# Fermi velocity and formation energy across crystals of space group Pmm2

Listed are 7 crystals of space group Pmm2 with their Fermi velocity and formation energy, as calculated with PBE in GPAW.

```
crystal  mean Fermi velocity (×10⁵ m/s)  formation energy (eV/atom)
GeSn2C                            6.240                      0.6135
AlNi2Sb                           4.883                     -0.2063
ZrRuPBr                           4.832                     -0.6957
TaWSiN                            4.511                     -0.1819
NbMoN2                            4.385                     -0.7576
VWSi2                             3.539                     -0.1788
YHf2Nb                            2.648                      0.2127
```

In this set, the Fermi velocity does not follow the formation energy in any clear way. The formation energy ranges from -0.7576 eV/atom for NbMoN2 to 0.6135 eV/atom for GeSn2C.